The 9 crystals that contain tantalum in the table were treated with PBE in VASP, and their formation energy and density are given as calculated.

```
crystal	formation energy (eV/atom)	density (g/cm³)
Ta3WSi2 (C2)	-0.44	13.7
TaSbO5 (C2/m)	-2.05	6.4
Ti2TaSiC2 (P6_3mc)	-0.79	7.4
TaV2PO10 (Pm)	-2.23	4.2
ZrTa3Ge4 (Pmm2)	-0.21	10.9
Ta4PBr (P4mm)	-0.26	11.5
K2TaCl2F4 (P4/mmm)	-2.13	3.0
TaMoN2 (Pmm2)	-0.75	12.0
TaInAg2O5 (P4mm)	-1.30	7.3
```

Ordered by density, the crystals fall roughly into the same order of formation energy. Compared with ZrTa3Ge4, Ta3WSi2 has a higher density (13.7 g/cm³ against 10.9 g/cm³) but a lower formation energy (−0.44 eV/atom against −0.21 eV/atom), contrary to the trend. Crystals that contain oxygen, 3 in number, average 6.0 g/cm³ in density, while the remainder average 9.8 g/cm³. Calculations of this kind do not show whether all of these crystals can be made, and some of them exist only on paper.